The table lists the band gaps of 10 crystals that contain oxygen, as calculated with r2SCAN in VASP. Structural relaxation had been carried out separately, with PBE, prior to these calculations. The mean atomic mass is not a calculated result. It follows directly from the chemical formula.

| crystal | structure | band gap (eV) | mean atomic mass (u) |
|---|---|---|---|
| MgO | Pm-3n | 3.32 | 20.15 |
| TiVO4 | Pc | 0.00 | 27.13 |
| LiGaO2 | P3m1 | 1.24 | 27.17 |
| ZrTiO4 | Pc | 3.24 | 33.85 |
| SrTiO3 | cubic perovskite | 2.20 | 36.70 |
| Sr2ScVO6 | P4/mmm | 0.00 | 36.71 |
| BaTiO3 | R3m | 2.95 | 46.64 |
| SnO2 | P4_2/nmc | 1.34 | 50.24 |
| NaLiIr2O4 | P2/m | 1.74 | 59.80 |
| TaNO | C2/m | 2.58 | 70.32 |

The crystals SrTiO3 and Sr2ScVO6 have nearly the same mean atomic mass (36.70 u and 36.71 u) but clearly different values of band gap (2.20 eV and 0.00 eV). Within this set, the mean atomic mass and the band gap vary without a clear connection.